We calculate the minimum direct gap and effective hole mass of 14 crystals that contain phosphorus. We use r2SCAN+rVV10 and run the calculations in VASP 6.6.1. The table below shows the results. PBEsol provides the relaxed structures. The calculations here start from them. Mean atomic mass is a property of the formula. It is not an output of the calculations.

| crystal | structure | minimum direct gap (eV) | mean atomic mass (u) | hole mass (mₑ) |
|---|---|---|---|---|
| BP | wurtzite | 2.9 | 20.9 | 0.34 |
| AlInP2 | P3m1 | 2.1 | 50.9 | 0.34 |
| Al2Ga2InP5 | I-4m2 | 1.6 | 46.3 | 0.30 |
| MgGeP2 | I-42d | 1.6 | 39.7 | 0.30 |
| GaAlP2 | I-42d | 1.9 | 39.7 | 0.30 |
| Ga3InP4 | R3m | 1.5 | 56.0 | 0.26 |
| GaInP2 | P3m1 | 1.0 | 61.6 | 0.25 |
| AlIn4P5 | R3m | 1.4 | 64.1 | 0.22 |
| AlIn2AsP2 | P3m1 | 1.5 | 65.6 | 0.21 |
| ZnGeP2 | I-42d | 1.6 | 50.0 | 0.21 |
| In4AsP3 | P3m1 | 0.8 | 78.4 | 0.17 |
| Ga5SbAs2P2 | I-4m2 | 0.9 | 68.2 | 0.15 |
| AlIn2Sb2P | Imm2 | 0.5 | 88.5 | 0.11 |
| Ga4Sb2AsP | Cm | 0.6 | 78.5 | 0.10 |

The table shows a trend. The minimum direct gap is usually larger in crystals whose effective hole mass is larger. ZnGeP2 has an effective hole mass of 0.21 mₑ and a minimum direct gap of 1.6 eV. Ga3InP4 has a larger effective hole mass, 0.26 mₑ. Its minimum direct gap, 1.5 eV, is nonetheless smaller. This pair goes against the trend. Group the crystals. Those that contain antimony (3 of them) average 0.12 mₑ in effective hole mass. The remaining ones average 0.26 mₑ.